Crystals that contain oxygen: effective hole mass and band gap

Below you'll find the effective hole mass and band gap of 11 crystals that contain oxygen. Everything was calculated in VASP at the PBE level. The atomic positions and cells were relaxed with r2SCAN first.

```
crystal,structure,hole mass (mₑ),band gap (eV)
MgCdSnO3,Pmm2,1.36,0.591
MgTi2O5,Cmcm,1.08,2.759
Hf2Pb3O7,I4/mmm,0.55,2.116
BaSr2Ti3O9,P-3m1,1.18,1.820
Ba3HfTi2O9,P-3m1,1.22,2.150
Zr2TiPb3O9,Pm,0.59,2.572
TiRuO3,R3c,0.96,0.466
Au2PbO4,I4_1/a,1.99,0.458
SrMgZrSnO6,I-4,1.38,3.355
Ta3VO10,Pm,3.01,1.440
Y2O3,P2_1/m,1.20,2.830
```

The range of band gap runs from 0.458 eV for Au2PbO4 up to 3.355 eV for SrMgZrSnO6. Between effective hole mass and band gap there's no clear relation in this table. If you only looked at effective hole mass, you'd call MgCdSnO3 (1.36 mₑ) and SrMgZrSnO6 (1.38 mₑ) alike. Their band gap of 0.591 eV and 3.355 eV says otherwise.